Table of density of states near the Fermi level and work function for films that contain titanium

For 14 films that contain titanium, the density of states near the Fermi level and work function given here come from PBE calculations run in SIESTA. Structures used here come from an earlier relaxation with PBEsol.

```json
[
  {"crystal": "Ti2AlGa(110)", "crystal structure": "Pmmm", "film": "4.6 Å", "DOS within 0.2 eV of the Fermi level (states/eV per atom)": 1.549, "work function (eV)": 4.07},
  {"crystal": "TiNb(110)", "crystal structure": "I4_1/amd", "film": "9.1 Å", "DOS within 0.2 eV of the Fermi level (states/eV per atom)": 1.545, "work function (eV)": 3.94},
  {"crystal": "MgTi(110)", "crystal structure": "CsCl type", "film": "14.1 Å", "DOS within 0.2 eV of the Fermi level (states/eV per atom)": 1.362, "work function (eV)": 2.98},
  {"crystal": "Ti2W3(100)", "crystal structure": "C2/m", "film": "12.9 Å", "DOS within 0.2 eV of the Fermi level (states/eV per atom)": 1.178, "work function (eV)": 3.94},
  {"crystal": "HfTiSi(001)", "crystal structure": "Cmcm", "film": "10.7 Å", "DOS within 0.2 eV of the Fermi level (states/eV per atom)": 1.171, "work function (eV)": 3.47},
  {"crystal": "TiNiSi(010)", "crystal structure": "Pnma", "film": "7.3 Å", "DOS within 0.2 eV of the Fermi level (states/eV per atom)": 1.020, "work function (eV)": 4.15},
  {"crystal": "Ti4CN(100)", "crystal structure": "I-4m2", "film": "4.2 Å", "DOS within 0.2 eV of the Fermi level (states/eV per atom)": 0.783, "work function (eV)": 3.04},
  {"crystal": "TiZnPd2(110)", "crystal structure": "P4/mmm", "film": "4.6 Å", "DOS within 0.2 eV of the Fermi level (states/eV per atom)": 0.744, "work function (eV)": 3.90},
  {"crystal": "TiNbO4(010)", "crystal structure": "Cmmm", "film": "6.8 Å", "DOS within 0.2 eV of the Fermi level (states/eV per atom)": 0.677, "work function (eV)": 4.13},
  {"crystal": "TiIrSi2(010)", "crystal structure": "P2_1/m", "film": "6.0 Å", "DOS within 0.2 eV of the Fermi level (states/eV per atom)": 0.669, "work function (eV)": 4.48},
  {"crystal": "Ti3Nb2N5(110)", "crystal structure": "I4/mmm", "film": "4.3 Å", "DOS within 0.2 eV of the Fermi level (states/eV per atom)": 0.612, "work function (eV)": 2.62},
  {"crystal": "TiTaSi4(110)", "crystal structure": "F222", "film": "8.3 Å", "DOS within 0.2 eV of the Fermi level (states/eV per atom)": 0.522, "work function (eV)": 4.01},
  {"crystal": "Zr2Ti3Si10(001)", "crystal structure": "–", "film": "11 Å, Zr at the surface", "DOS within 0.2 eV of the Fermi level (states/eV per atom)": 0.468, "work function (eV)": 2.99},
  {"crystal": "TiAl2(001)", "crystal structure": "I4_1/amd", "film": "6.0 Å", "DOS within 0.2 eV of the Fermi level (states/eV per atom)": 0.426, "work function (eV)": 3.99}
]
```

TiIrSi2(010) has the largest work function in the table (4.48 eV), and Ti3Nb2N5(110) has the smallest work function (2.62 eV). The density of states near the Fermi level and the work function show no clear relation in this table.